Point defects in crystals that contain indium: change in volume per atom and distance to the site's neighbours

Tabulated are calculated change in volume per atom and distance to the site's neighbours (PBEsol, VASP) for 14 point defects in crystals that contain indium.

```
crystal     crystal structure                                                                defect  change in volume (%)  mean distance to neighbours (Å)
GaIn2Te2Se               P3m1                                                              12.5% Pb                 1.417                            3.126
AlIn2SbAs2               P3m1  Te-doped, −1.6% biaxial strain in the (0001) plane, cell of 24 atoms                 0.680                            2.857
AlInPt                  I-4m2                       25% Ag, +3.6% biaxial strain in the (001) plane                 1.093                            2.777
In2Pt            antifluorite                                                              12.5% Mg                −0.846                            2.753
Ga3In3As5P               Pmm2                                            Sn-doped, cell of 24 atoms                 1.209                            2.612
InSb                 wurtzite                                             P-doped, cell of 36 atoms                −1.726                            2.605
InFeNi6                P4/mmm                                                              8.33% Co                −0.034                            2.596
GaIn3P4                   R3m                                                                25% Se                 6.532                            2.581
In3Sb2As                 Imm2                                                              6.67% Zn                −1.683                            2.569
In2SbAs                  P3m1                                                                25% Zn                −7.037                            2.565
AlGaInSb3                Pmm2                                            Si-doped, cell of 24 atoms                −2.111                            2.467
AlIn3N4                    Pm                                             O-doped, cell of 32 atoms                 0.606                            2.137
Al7InP4N4                  Cm                                                              14.3% Ge                 1.675                            2.115
MgAlInO4                  R3m                                            Ti-doped, cell of 28 atoms                 2.624                            1.942
```

Among these crystals, GaIn3P4 with 25% Se shows the largest change in volume per atom and In2SbAs with 25% Zn the smallest, with 6.532 % and −7.037 %. Sorting by distance to the site's neighbours reveals no consistent pattern in the change in volume per atom. The 5 crystals that contain antimony have a mean change in volume per atom of −2.375 %, against 1.586 % for the rest.